Crystals of space group I4/mmm and their calculated basal-plane product of resistivity and mean free path and mean nearest-neighbour distance

In this exercise we examine 11 crystals of space group I4/mmm. The table reports their basal-plane product of resistivity and mean free path and mean nearest-neighbour distance, each calculated with PBE as implemented in VASP.

```
crystal   basal-plane product of resistivity and mean free path (×10⁻¹⁶ Ω m²)  mean nearest-neighbour distance (Å)
Co2Pd                                                                   6.053                                2.495
Zr2HfN3                                                                 7.091                                2.257
TaMo2                                                                   8.696                                2.757
Al2Co2Cu                                                                9.437                                2.491
VNi3                                                                   11.957                                2.495
BaRh2P2                                                                12.329                                2.566
LaNi2Ge2                                                               13.151                                2.570
LaNi2Sn2                                                               14.095                                2.717
TiAl2W                                                                 15.748                                2.757
Ti2Ag                                                                  16.810                                2.841
YAu2P2                                                                 20.656                                2.622
```

A larger basal-plane product of resistivity and mean free path is generally accompanied by a larger mean nearest-neighbour distance in this table. One exception is LaNi2Ge2. Its basal-plane product of resistivity and mean free path of 13.151 ×10⁻¹⁶ Ω m² exceeds the 8.696 ×10⁻¹⁶ Ω m² of TaMo2, while its mean nearest-neighbour distance, at 2.570 Å, is smaller than that of TaMo2, at 2.757 Å. The tendency also fails for YAu2P2 compared with TiAl2W. The basal-plane product of resistivity and mean free path of YAu2P2 is larger, 20.656 ×10⁻¹⁶ Ω m² as opposed to 15.748 ×10⁻¹⁶ Ω m², yet YAu2P2 has the smaller mean nearest-neighbour distance, 2.622 Å as against 2.757 Å.